## Computed maximum zone-centre phonon frequency without LO shift and volume per atom for crystals that contain zinc

The table below gives the maximum zone-centre phonon frequency without LO shift and volume per atom of 17 crystals that contain zinc. All values were obtained from PBEsol calculations carried out in the unnamed plane-wave code. Not all of the crystals listed need be obtainable in practice. Calculations such as these do not address that question, and some of the structures exist only on paper.

```
crystal	max. phonon at Γ, no LO shift (cm⁻¹)	volume per atom (Å³)
ZnS (rock salt)	109	15.80
K2ZnCdBi2 (P-6m2)	162	34.76
ZnCd3HgSe5 (Cm)	209	27.00
ZnSe (zinc blende)	209	22.35
ZnCd5Se6 (P3m1)	222	27.14
ZnNiGe2 (P-3m1)	269	15.46
MgZn3Se4 (Cm)	310	23.28
ZnAl4 (Ccce)	323	17.45
Zn2CdSeS2 (Cmc2_1)	324	21.85
Zn3Se2S (P3m1)	328	21.30
ZnHgS2 (P6_3mc)	329	22.11
Zn4SeS3 (Pm)	333	19.97
Zn3Hg2S5 (R3m)	334	21.51
ZnCdO2 (P-4m2)	495	13.76
MgZnCuO3 (P3m1)	562	11.59
ZnGaIn3CdO8 (R3m)	634	12.69
ZnGa2SiN4 (I-42m)	800	10.77
```

K2ZnCdBi2 shows the largest volume per atom (34.76 Å³) and ZnGa2SiN4 the smallest (10.77 Å³). A larger volume per atom is, on the whole, accompanied by a lower maximum zone-centre phonon frequency without LO shift. This tendency is not without exceptions. MgZn3Se4 has a larger volume per atom than ZnS (23.28 Å³ against 15.80 Å³), yet its maximum zone-centre phonon frequency without LO shift is higher (310 cm⁻¹ against 109 cm⁻¹). Crystals that contain oxygen, of which there are 3, show a mean volume per atom of 12.68 Å³, against 21.48 Å³ for the rest of the table.